### Films that contain antimony: ionisation energy, minimum direct gap and electron affinity

The table holds ionisation energy, minimum direct gap and electron affinity for 16 films that contain antimony. The values come from PBEsol calculations run in SIESTA. The geometries come from a prior relaxation with PBE.

\begin{tabular}{lrrrrr}
\hline
crystal & crystal structure & film & ionisation energy (eV) & minimum direct gap (eV) & electron affinity (eV) \\
\hline
ZnSiSb2(11-20) & R3m & 4.3 Å & 5.0 & 0.7 & 4.26 \\
Al2GaIn2Sb5(100) & Imm2 & 6.8 Å & 4.7 & 0.5 & 4.44 \\
GaInSbP(11-20) & R3m & 8.6 Å & 4.7 & 0.9 & 3.83 \\
GaInSbAs(11-20) & P3m1 & 4.4 Å & 5.2 & 1.6 & 3.55 \\
Al5SbAsP3(100) & – & 8 Å, Sb at the surface & 5.3 & 1.2 & 4.11 \\
Ga5SbAs4(11-20) & R3m & 6.2 Å & 4.9 & 0.5 & 4.59 \\
Al6Sb2AsP3(100) & C2 & 18.4 Å & 5.1 & 0.7 & 4.37 \\
CaZn2Sb2(11-20) & P-3m1 & 6.7 Å & 4.0 & 0.9 & 3.18 \\
Al2Ga3SbN6(100) & – & 10 Å, Sb at the surface & 5.1 & 2.3 & 2.90 \\
Al3InSb2P2(010) & Cm & 10.6 Å & 5.0 & 0.9 & 4.24 \\
Ga5Sb3As2(11-20) & R3m & 6.4 Å & 4.7 & 0.4 & 4.50 \\
Ge2BiSbTe5(010) & Cm & 6.2 Å & 4.7 & 0.8 & 3.86 \\
LaYSb2(11-20) & R-3m & 4.5 Å & 4.0 & 0.9 & 3.37 \\
NaSb(001) & P2\_1/c & 11.2 Å & 3.2 & 0.9 & 2.46 \\
In3SbAs2(100) & Imm2 & 8.9 Å & 4.8 & 0.8 & 3.95 \\
KSbO3(11-20) & R-3 & 5.5 Å & 5.8 & 2.4 & 3.50 \\
\hline
\end{tabular}

Electron affinity ranges from 2.46 eV for NaSb(001) to 4.59 eV for Ga5SbAs4(11-20). Crystals with a larger minimum direct gap mostly have a smaller electron affinity. The tendency fails for GaInSbAs(11-20) and NaSb(001). Although GaInSbAs(11-20) has the larger minimum direct gap (1.6 eV against 0.9 eV), its electron affinity is larger (3.55 eV against 2.46 eV). The mean electron affinity is 4.18 eV among the 6 crystals that contain arsenic and 3.60 eV among the rest.